Below are the net spin moments per atom of 17 crystals that contain oxygen. They were calculated with PW91. The program was SIESTA. Before these calculations, the structures were relaxed with another method. That method was PBEsol. The mean atomic mass is not a result of the calculations. It follows from the formula of each crystal.

```
crystal,structure,mean atomic mass (u),net moment per atom (μB)
RuSnPb2O6,P4/mmm,73.0,0.13
MnO2,P4_2/mnm,29.0,0.99
VBO3,R-3c,21.9,0.40
Sr2HfMnO6,P4/mmm,50.5,0.30
BiFeO3,R3c,62.6,0.00
Ba2CoMoO6,P4/mmm,52.6,0.29
TiVO4,Pc,27.1,0.17
CuCrO2,C2/m,36.9,0.00
MgCdCoO3,P3m1,40.6,0.51
TiVO4,P-42_1m,27.1,0.17
GeFe2O4,spinel,35.5,1.14
BiFeO3,P4mm,62.6,0.97
TiNbO4,P-4m2,34.1,0.15
VO2,P4_2/mnm,27.6,0.33
BaV2Ni2O8,R-3,37.3,0.00
MoO2,P4_2/mnm,42.6,0.64
MgTi2NiO6,R3,27.5,0.20
```

No clear link between the mean atomic mass and the net spin moment per atom appears in this table. The 3 crystals that contain iron have a mean net spin moment per atom of 0.70 μB. The remaining crystals have a mean of 0.31 μB.

The calculations do not settle whether all of these crystals can be made. Some of them are purely hypothetical.